This data set holds 7 crystals that contain selenium with their maximum atomic spin moment, formation energy and density, all calculated with PBE+D3(BJ) using VASP.

```
crystal     structure  max. spin moment of an atom (μB)  formation energy (eV/atom)  density (g/cm³)
TiPt2Te5Se       P3m1                              0.40                      −0.520             8.78
ReWTeSe3         Imm2                              0.47                      −0.186             9.63
ZrV2Se5S         P3m1                              1.08                      −0.911             5.67
VSn4SeS9         P3m1                              1.23                      −0.552             4.56
VSbTe2Se2        P2/m                              1.24                      −0.276             6.38
VWSe4           P-6m2                              0.85                      −0.624             7.79
V2Te3Se          P3m1                              0.84                      −0.380             6.86
```

Where the maximum atomic spin moment was larger, the density was mostly lower. Not every pair followed it. ReWTeSe3 had a larger maximum atomic spin moment than TiPt2Te5Se (0.47 μB against 0.40 μB), but a density of 9.63 g/cm³, which was higher than the 8.78 g/cm³ of TiPt2Te5Se. The mean maximum atomic spin moment was 0.74 μB for the 4 crystals that contain tellurium and 1.05 μB for the rest. At the two ends of the range of maximum atomic spin moment stood VSbTe2Se2 with 1.24 μB and TiPt2Te5Se with 0.40 μB.